This table reports calculated maximum shift of a host atom, defect formation energy and gap between filled and empty levels for 6 point defects in crystals that contain aluminium. The calculations used HSE06 in the unnamed code.

<table>
<tr><th>crystal</th><th>crystal structure</th><th>defect</th><th>max. shift of a host atom (Å)</th><th>defect formation energy (eV)</th><th>gap between filled and empty levels (eV)</th></tr>
<tr><td>AlGa6P4N3</td><td>R3m</td><td>P vacancy (site 1 of 4), cell of 41 atoms</td><td>0.314</td><td>2.3</td><td>0.0</td></tr>
<tr><td>Al4CdP4Se</td><td>R3m</td><td>Al interstitial, cell of 41 atoms</td><td>0.247</td><td>3.8</td><td>0.0</td></tr>
<tr><td>Y3Sc2Al3O12</td><td>Ia-3d</td><td>Y-on-Sc antisite, cell of 80 atoms</td><td>0.114</td><td>0.7</td><td>6.1</td></tr>
<tr><td>AlGa3In3Sb7</td><td>R3m</td><td>H interstitial, cell of 43 atoms</td><td>0.557</td><td>1.4</td><td>0.0</td></tr>
<tr><td>BaAl2Se2S2</td><td>Cccm</td><td>Li interstitial, cell of 43 atoms</td><td>0.118</td><td>0.9</td><td>0.6</td></tr>
<tr><td>GaAlAs2</td><td>I-42d</td><td>Ga-on-Al antisite, cell of 40 atoms</td><td>0.003</td><td>0.3</td><td>2.0</td></tr>
</table>

Crystals with a larger gap between filled and empty levels tend to have a lower defect formation energy. Comparing the Y-on-Sc antisite in Y3Sc2Al3O12 with the Ga-on-Al antisite in GaAlAs2 gives a counterexample. The gap between filled and empty levels of the Y-on-Sc antisite in Y3Sc2Al3O12 (6.1 eV) exceeds that of the Ga-on-Al antisite in GaAlAs2 (2.0 eV), while the defect formation energy of the Y-on-Sc antisite in Y3Sc2Al3O12 (0.7 eV) is higher than that of the Ga-on-Al antisite in GaAlAs2 (0.3 eV).

Defect energies are for neutral defects, with atoms exchanged against the pure elements.